## Band gaps of crystals of space group P-43m

Listed below are the band gaps of 12 crystals of space group P-43m, as calculated using HSE06 and the VASP code. Prior to these calculations, the geometries were relaxed with PBE. Unlike the other columns, the mean atomic mass is determined by the formula alone and is not a result of the calculations.

```
crystal      mean atomic mass (u)  band gap (eV)
AlB3Sb4                        68           0.44
MgZn3O4                        36           2.93
SiC7                           14           3.75
Zn4S3O                         47           2.25
Be4Se3S                        38           3.49
TaCu3Se4                       86           2.54
Cu3AgBr4                       77           2.06
ZnCd3S4                        66           2.29
LuSc3Au4Sn4                   131           0.30
Hf3SnO8                        65           5.46
Zr4Co4BiSb3                    98           1.47
GaIn3P4                        67           1.47
```

Of all entries, Hf3SnO8 shows the largest band gap, 5.46 eV, and LuSc3Au4Sn4 the smallest, 0.30 eV. For most of the crystals, a higher mean atomic mass goes together with a smaller band gap. Not all crystals follow this pattern. The mean atomic mass is higher for TaCu3Se4 (86 u) than for GaIn3P4 (67 u), whereas the band gap of TaCu3Se4 (2.54 eV) is larger than that of GaIn3P4 (1.47 eV). For the 3 crystals that contain oxygen, the mean band gap amounts to 3.55 eV. The remaining crystals average 1.98 eV. Comparable values of the mean atomic mass (66 u for ZnCd3S4, 65 u for Hf3SnO8) are accompanied by distinctly different values of the band gap (2.29 eV and 5.46 eV).